**Calculated ionisation energy and electron affinity of films with (100) faces**

For 11 films with (100) faces, the table gives the ionisation energy and electron affinity as calculated with PBE in SIESTA 5.4.2. All structures used here had previously been relaxed with PBEsol.

```
crystal	crystal structure	film	ionisation energy (eV)	electron affinity (eV)
Rb4PCl(100)	Pmn2_1	8.0 Å	0.8	0.773
K2PtH4(100)	I4/mmm	8.5 Å	4.7	2.001
Si2Ge3Sn(100)	I-4m2	4.0 Å, H-capped	4.6	3.115
Sc2InN3(100)	C2/m	6.8 Å	3.9	3.167
Zn5Te2S3(100)	C2	4.5 Å	5.7	3.213
SiO2(100)	–	10 Å, O at the surface	8.5	3.988
VMnSi2(100)	P2_1	4.6 Å	4.4	4.368
LaSbTe(100)	P4/nmm	4.4 Å	4.7	4.595
SiGeO4(100)	Pmn2_1	5.6 Å	7.9	5.232
AlGa4N5(100)	I-4	10.6 Å	5.6	5.471
PdF4(100)	I4_1md	6.6 Å	8.7	8.588
```

The ionisation energy and the electron affinity tend to increase together across the table. The tendency does not hold for SiO2(100) and AlGa4N5(100): the ionisation energy of SiO2(100) is higher (8.5 eV against 5.6 eV), but its electron affinity, 3.988 eV, is smaller than that of AlGa4N5(100), 5.471 eV. At the extremes of electron affinity stand PdF4(100) with 8.588 eV and Rb4PCl(100) with 0.773 eV.